The table below lists the longitudinal speed of sound and Debye temperature of 10 crystals that contain boron. All values were calculated with SevenNet-l3i5+D3(BJ) using SevenNet 0.13.0.

<table>
<tr><th>crystal</th><th>structure</th><th>longitudinal speed of sound (km/s)</th><th>elastic Debye temperature (K)</th></tr>
<tr><td>Al2GaB3N6</td><td>Cm</td><td>8.50</td><td>753.8</td></tr>
<tr><td>GaIn4BN6</td><td>P3</td><td>5.89</td><td>431.9</td></tr>
<tr><td>NaCaBO3</td><td>C2/c</td><td>6.15</td><td>460.0</td></tr>
<tr><td>B5SbAs2P2</td><td>Imm2</td><td>7.00</td><td>539.7</td></tr>
<tr><td>GaCu2BSe4</td><td>I-4</td><td>4.24</td><td>258.8</td></tr>
<tr><td>BaGaBCl2O3</td><td>P6_3/m</td><td>4.05</td><td>277.7</td></tr>
<tr><td>AlCu2BSe4</td><td>I-4</td><td>4.50</td><td>274.6</td></tr>
<tr><td>InCu2BSe4</td><td>I-4</td><td>4.14</td><td>234.6</td></tr>
<tr><td>BaGaBH2O3</td><td>P6_3/m</td><td>4.80</td><td>332.9</td></tr>
<tr><td>BAs</td><td>zinc blende</td><td>6.30</td><td>466.0</td></tr>
</table>

Crystals with a higher longitudinal speed of sound tend to have a higher Debye temperature as well. GaCu2BSe4 and BaGaBCl2O3 are one example that goes against this tendency. GaCu2BSe4 has the higher longitudinal speed of sound (4.24 km/s against 4.05 km/s), but its Debye temperature is lower: 258.8 K against 277.7 K.